Computed band gaps of crystals of two elements

For 8 crystals of two elements, the band gaps were computed with GLLB-SC in GPAW. The table shows them. The structures used here were relaxed beforehand with PBE+D3(BJ). Unlike the other columns, the mean atomic mass follows directly from the formula.

```
crystal  structure  mean atomic mass (u)  band gap (eV)
GaTe        P6_3mc                 98.66          0.334
GaTe          C2/m                 98.66          1.263
TeSe11          C2                 83.02          0.730
GaSe        P6_3mc                 74.35          1.505
InS            R3m                 73.44          1.582
MgBr2    CdI2 type                 61.37          7.535
TiCl4         P2/c                 37.93          3.975
SiS2          Ibam                 30.74          4.649
```

As a tendency, a higher mean atomic mass goes with a smaller band gap. An exception is GaTe (C2/m): its mean atomic mass is higher than that of TeSe11 (98.66 u against 83.02 u), yet its band gap is larger (1.263 eV against 0.730 eV). Of the crystals, 3 contain tellurium. Their mean band gap is 0.776 eV, that of the others 3.849 eV.